Calculated values of work function and density of states near the Fermi level for films with (100) faces that contain nitrogen

We calculated the work function and density of states near the Fermi level of 19 films with (100) faces that contain nitrogen with r2SCAN, using VASP, and collect the results in the table below. Prior to these calculations, the crystal structures were relaxed with PBEsol.

```
crystal          crystal structure    film  work function (eV)  DOS within 0.2 eV of the Fermi level (states/eV per atom)
AlB2PN2(100)                  Imm2   4.0 Å               4.642                                                       0.21
AlIn2Sb2N(100)               I-4m2   6.2 Å               4.641                                                       0.17
RuAsN(100)                  Pmn2_1   8.5 Å               4.416                                                       0.38
TaVN2(100)                    Imm2   8.5 Å               4.412                                                       0.62
TaNb3N4(100)                  Imm2   5.9 Å               4.216                                                       0.60
Ta3NbN4(100)                  Imm2   4.4 Å               4.169                                                       0.87
TaMoN(100)                  P4/nmm   4.6 Å               4.122                                                       0.62
NbVN2(100)                    Imm2   7.1 Å               4.043                                                       0.17
Zr5CN4(100)                   C2/m   4.7 Å               4.023                                                       0.44
TaVN(100)                   P4/nmm   7.6 Å               3.820                                                       0.68
TaNbCN(100)                   Pmm2   7.8 Å               3.733                                                       0.45
Ti2V2CN(100)                  C2/m  10.2 Å               3.723                                                       0.58
Ti2Mo2CN3(100)                Imm2   7.2 Å               3.674                                                       0.47
HfTiN(100)                    Cmmm  10.4 Å               3.634                                                       0.54
Ti2CN(100)                    Pmmn   9.0 Å               3.578                                                       0.40
Ti8CN3(100)                   Cmmm   7.0 Å               3.499                                                       0.84
TaWN2(100)                  Pmn2_1   4.6 Å               3.434                                                       0.31
Zr2Hf3TiN6(100)               C2/m  14.2 Å               3.236                                                       0.44
ZrHfTi4N6(100)                C2/m  13.8 Å               3.203                                                       0.36
```

Within this set, the density of states near the Fermi level and the work function show no clear relation to each other. The work function ranges from 3.203 eV for ZrHfTi4N6(100) to 4.642 eV for AlB2PN2(100).